Calculated formation energy, mean nearest-neighbour distance, bulk modulus and Young's modulus of crystals that contain tellurium

Using MACE-MPA-0+D3(BJ) in MACE 0.3.16, we calculated the formation energy, mean nearest-neighbour distance, bulk modulus and Young's modulus of 7 crystals that contain tellurium, and the results are collected in the table below.

```
crystal        structure  formation energy (eV/atom)  mean nearest-neighbour distance (Å)  bulk modulus (GPa)  Young's modulus (GPa)
In4Te3S               Pm                      −0.327                                 2.72                17.3                     23
Al3InHg2Te8           C2                      −0.298                                 2.68                33.6                     42
Bi2Sb6Te6SeS5         Pm                      −0.260                                 2.88                35.7                     44
BiSb3Te4Se2           Pm                      −0.241                                 2.99                33.8                     45
Bi3Sb3Te6SeS2         Cm                      −0.277                                 2.98                34.4                     47
Ga4Te2SeS             Pm                      −0.479                                 2.46                34.9                     51
Zn5CdTeSeS4           Cm                      −0.707                                 2.38                66.0                     65
```

The formation energy and the mean nearest-neighbour distance move together for most of these crystals, a higher formation energy generally coming with a larger mean nearest-neighbour distance. One pair that breaks the pattern is Al3InHg2Te8 and In4Te3S. Although Al3InHg2Te8 has a higher formation energy (−0.298 eV/atom, compared with −0.327 eV/atom for In4Te3S), its mean nearest-neighbour distance is smaller (2.68 Å, compared with 2.72 Å). No crystal in the table has a mean nearest-neighbour distance above that of BiSb3Te4Se2, which comes to 2.99 Å, and none falls below that of Zn5CdTeSeS4, at 2.38 Å.